Values of minimum direct gaps for crystals that contain carbon

For 7 crystals that contain carbon, the table gives the minimum direct gaps as calculated with AM05 in ABINIT 10.8.3. Before these calculations, the structures were relaxed with PBEsol. No calculation is needed for the mean atomic mass, which follows from the formula.

```
crystal	structure	mean atomic mass (u)	minimum direct gap (eV)
HfSi4C5	I-4m2	35	0.5
ZrSiC2	P6_3mc	36	0.7
Si4PbC5	I-4m2	38	0.8
Si4GeC5	I-4m2	25	1.5
SiGe3C4	P-43m	37	1.7
GeC	wurtzite	42	2.9
Si3CO8	C2/m	19	3.1
```

No evident pattern links the mean atomic mass to the minimum direct gap among these crystals. No crystal in the table exceeds the minimum direct gap of Si3CO8 (3.1 eV), and none falls below that of HfSi4C5 (0.5 eV).